**Maximum zone-centre phonon frequency without LO shift, Debye temperature and isotopically pure lattice thermal conductivity at 300 K computed for crystals that contain oxygen**

For 14 crystals that contain oxygen, the table gives the maximum zone-centre phonon frequency without LO shift, Debye temperature and isotopically pure lattice thermal conductivity at 300 K as calculated in UPET at the PET-OMAD-S level.

| crystal | structure | max. phonon at Γ, no LO shift (cm⁻¹) | elastic Debye temperature (K) | lattice thermal conductivity at 300 K, single isotopes (W/(m K)) |
|---|---|---|---|---|
| Li2O | antifluorite | 536.06 | 948.11 | 18 |
| LiAlO2 | R-3m | 689.91 | 876.74 | 20 |
| MgCO3 | R-3c | 1433.78 | 769.33 | 17 |
| CaMgO2 | R-3m | 511.66 | 717.75 | 16 |
| MgSnB2O6 | R-3 | 1221.95 | 684.58 | 15 |
| ZnCO3 | R-3c | 1392.04 | 569.92 | 5 |
| Ba2TiSnO6 | Fm-3m | 736.10 | 534.74 | 7 |
| Mg2GaIn3O8 | R-3m | 604.15 | 457.12 | 16 |
| CaCdC2O6 | R-3 | 1390.92 | 428.54 | 3 |
| BaTiO3 | R3m | 512.55 | 423.29 | 7 |
| CaTa2O6 | P-31m | 730.52 | 383.46 | 4 |
| MgCdO2 | I-42d | 537.92 | 344.30 | 14 |
| NaTlO2 | R-3m | 417.20 | 308.32 | 5 |
| BaWO4 | I4_1/a | 909.90 | 255.14 | 2 |

The isotopically pure lattice thermal conductivity at 300 K is highest for LiAlO2, at 20 W/(m K), and lowest for BaWO4, at 2 W/(m K). Crystals with a higher isotopically pure lattice thermal conductivity at 300 K mostly have a higher Debye temperature as well. The tendency does not hold for MgCdO2 and ZnCO3. Although MgCdO2 has a higher isotopically pure lattice thermal conductivity at 300 K (14 W/(m K) against 5 W/(m K)), its Debye temperature of 344.30 K is lower than the 569.92 K of ZnCO3. Likewise, the Debye temperature of NaTlO2 is lower than that of CaCdC2O6 (308.32 K against 428.54 K), even though NaTlO2 has the higher isotopically pure lattice thermal conductivity at 300 K, 5 W/(m K) against 3 W/(m K). Averaged over the 5 crystals that contain magnesium, the isotopically pure lattice thermal conductivity at 300 K is 16 W/(m K). For the rest it is 8 W/(m K).